### Calculated density, volume per atom and formation energy of crystals of three elements

Values of density, volume per atom and formation energy for 7 crystals of three elements are given below. They were calculated with VASP at the PBEsol level. The mean atomic mass needs no calculation. It is fixed by the formula.

| crystal | structure | density (g/cm³) | volume per atom (Å³) | mean atomic mass (u) | formation energy (eV/atom) |
|---|---|---|---|---|---|
| InBiO3 | Pnma | 9.0 | 13.66 | 74.36 | -1.46 |
| InTlSb4 | P6/mmm | 8.2 | 27.27 | 134.37 | 0.06 |
| BaCd3O4 | Pm-3m | 7.4 | 15.06 | 67.32 | -1.31 |
| Cd6Sb3As | R-3m | 6.4 | 28.74 | 111.47 | 0.14 |
| YAgO2 | R-3m | 5.9 | 16.14 | 57.19 | -2.35 |
| ScGaO3 | I4/mcm | 5.3 | 10.25 | 32.54 | -2.49 |
| VAgS3 | R3c | 4.7 | 17.83 | 51.00 | -0.43 |

In most cases, the crystal with the higher mean atomic mass also has the higher density. An exception: InTlSb4 has a higher mean atomic mass than InBiO3 (134.37 u against 74.36 u), yet its density of 8.2 g/cm³ is lower than the 9.0 g/cm³ of InBiO3. The volume per atom of InTlSb4 is 27.27 Å³, against 13.66 Å³ for InBiO3. This explains why InTlSb4 is less dense despite its heavier atoms. Density is mean atomic mass over volume per atom. InBiO3 has the highest density in the table, at 9.0 g/cm³. VAgS3 has the lowest, at 4.7 g/cm³.